We used GPAW 26.7.0 with r2SCAN to calculate the mean nearest-neighbour distance, formation energy and density of 14 crystals that contain aluminium. The table shows what came out.

```
crystal       structure  mean nearest-neighbour distance (Å)  formation energy (eV/atom)  density (g/cm³)
MgAl              Fd-3m                                2.904                        0.10            2.258
GaAlP2             P3m1                                2.371                       -0.62            3.199
Li2LaAl         Heusler                                3.033                       -0.21            3.474
AlGa2P3            P3m1                                2.371                       -0.59            3.489
Al3In        Cu3Au type                                2.966                        0.17            4.405
AlGa2Sb2As         P3m1                                2.558                       -0.30            4.976
AlIn3Sb2As2          C2                                2.595                       -0.34            5.288
Y2Sc2AlInN6          Cm                                2.232                       -1.47            5.592
KHf2AlO6         P4/mmm                                2.162                       -2.59            6.505
ScAlBiN3           P3m1                                2.225                       -0.67            7.423
Nb6AlSb          F4_132                                2.697                       -0.29            8.164
AlBiO3              R3m                                1.937                       -2.23            8.331
TiAlPt         P6_3/mmc                                2.606                       -0.97            9.766
AlW2C          P6_3/mmc                                2.286                        0.00           12.809
```

In general, the formation energy and the mean nearest-neighbour distance go up together, although not in every case. AlW2C and TiAlPt depart from this pattern. The formation energy is higher for AlW2C (0.00 eV/atom) than for TiAlPt (-0.97 eV/atom), yet the mean nearest-neighbour distance of AlW2C, at 2.286 Å, is smaller than the 2.606 Å found for TiAlPt. One limitation is that calculations like this say nothing about whether each crystal can be made. Some are so far only on paper.